For 10 crystals of space group Pnma, the lattice parameter b and volume per atom were calculated with AM05 using SIESTA. The values are given below. No calculation is needed for the mean atomic mass, which is fixed by the formula of each crystal.

| crystal | b (Å) | mean atomic mass (u) | volume per atom (Å³) |
|---|---|---|---|
| NiSi | 3.3224 | 43.39 | 11.7 |
| TiSi | 3.6216 | 37.98 | 14.5 |
| TiNiSi | 3.6271 | 44.88 | 12.8 |
| CuAgS | 3.9740 | 67.83 | 16.9 |
| PdSn | 3.9983 | 112.56 | 19.1 |
| AlPd | 4.3982 | 66.70 | 14.2 |
| AgAuS | 4.4406 | 112.30 | 19.5 |
| PbCl2 | 4.5553 | 92.70 | 26.5 |
| CsPbBr3 | 4.6273 | 115.96 | 39.2 |
| BaCl2 | 4.7626 | 69.41 | 29.3 |

The smallest lattice parameter b is obtained for NiSi (3.3224 Å) and the largest lattice parameter b for BaCl2 (4.7626 Å). Where a crystal has a larger volume per atom than another, its lattice parameter b is in most cases larger as well. A counterexample is given by CuAgS and AlPd. Although CuAgS has the larger volume per atom (16.9 Å³ against 14.2 Å³), a smaller lattice parameter b is obtained for it (3.9740 Å against 4.3982 Å). Averaged over the 3 crystals that contain silicon, the lattice parameter b comes to 3.5237 Å, while the other crystals give a mean of 4.3938 Å.